# Computed band gaps for crystals of three elements

The table lists the band gaps of 18 crystals of three elements, calculated with LDA in GPAW. Before these calculations, the structures were relaxed with PBEsol. The mean atomic mass column followed directly from each formula and was not calculated.

```
crystal	mean atomic mass (u)	band gap (eV)
Ti3Al11W2 (P4mm)	51	0.00
GaFe2Co (Heusler)	60	0.00
Mn2InB2 (Cmmm)	49	0.00
ZrHfN2 (P3m1)	74	0.00
InAuTe2 (P3m1)	142	0.00
SrCd2S3 (Cmmm)	68	0.00
Pt4SiGe3 (Pm)	128	0.00
Ge2Sn5C3 (P3m1)	77	0.00
SrCd2P2 (P-3m1)	75	0.66
Zn3CdTe4 (Cm)	102	0.84
Ga2AsP (F-43m)	61	0.91
Al3InAs4 (P-43m)	62	1.17
CaCu2O2 (I4_1/amd)	40	1.42
K6ZnS4 (P6_3mc)	39	1.86
Si2GeN4 (P2_1/m)	26	3.62
Be8SeS7 (F-43m)	23	3.65
Al3GaO6 (R3)	25	4.72
Y2Si2O7 (C2/m)	31	4.74
```

Crystals with a larger band gap mostly had a lower mean atomic mass. Zn3CdTe4 (band gap 0.84 eV, mean atomic mass 102 u) and Ti3Al11W2 (band gap 0.00 eV, mean atomic mass 51 u) did not fit: the crystal with the larger band gap had the higher mean atomic mass. Averaged over the 3 crystals that contain oxygen, the band gap was 3.63 eV, against 0.85 eV for the rest.